### Computed values of Poisson's ratio, transverse speed of sound and Young's modulus for crystals of four elements

This entry records calculated Poisson's ratio, transverse speed of sound and Young's modulus for 17 crystals of four elements. All values were obtained with MACE-MPA-0 as implemented in MACE.

```
crystal      structure  Poisson's ratio  transverse speed of sound (km/s)  Young's modulus (GPa)
AlNiCuAg          P4mm             0.34                              2.26                  107.7
TiNbAlC          P-6m2             0.25                              4.20                  228.3
SrCaSn2O6       P4/mmm             0.26                              3.84                  208.4
MgAl4CdS8        F-43m             0.32                              3.29                   87.4
BaNbSbO6          P312             0.30                              2.67                   92.9
GaIn2AsP2         P3m1             0.31                              2.41                   71.2
InCuAgAu          Pmm2             0.39                              1.31                   54.2
Fe3Ni5Pt3Ir       Pmmm             0.31                              2.68                  250.0
CsCaYTe3          Cmcm             0.28                              1.39                   21.3
Cr4InCuS8        F-43m             0.30                              2.99                   95.8
ZnAg2SnS4         Aem2             0.37                              1.76                   39.3
Y2TaBiO7          Imma             0.28                              3.28                  199.2
Zr6FeTeS           P-6             0.32                              2.67                  133.0
LaLuTl2S4         C2/m             0.23                              1.84                   53.2
Li3Al2GaO6          Cm             0.28                              3.75                  112.1
Rb2KAuO         P4/mmm             0.23                              1.52                   24.5
ThFe2SiC          Cmcm             0.32                              2.64                  166.1
```

- There is a general tendency for the transverse speed of sound to be higher in crystals whose Young's modulus is higher.
- The tendency does not hold for ThFe2SiC and MgAl4CdS8. Although the Young's modulus of ThFe2SiC is higher (166.1 GPa, compared with 87.4 GPa), its transverse speed of sound of 2.64 km/s is lower than the 3.29 km/s of MgAl4CdS8.
- Of the crystals in the table, Fe3Ni5Pt3Ir has the highest Young's modulus (250.0 GPa) and CsCaYTe3 the lowest (21.3 GPa).
- For the 3 entries that contain iron, the Young's modulus averages 183.0 GPa. The remaining entries average 99.7 GPa.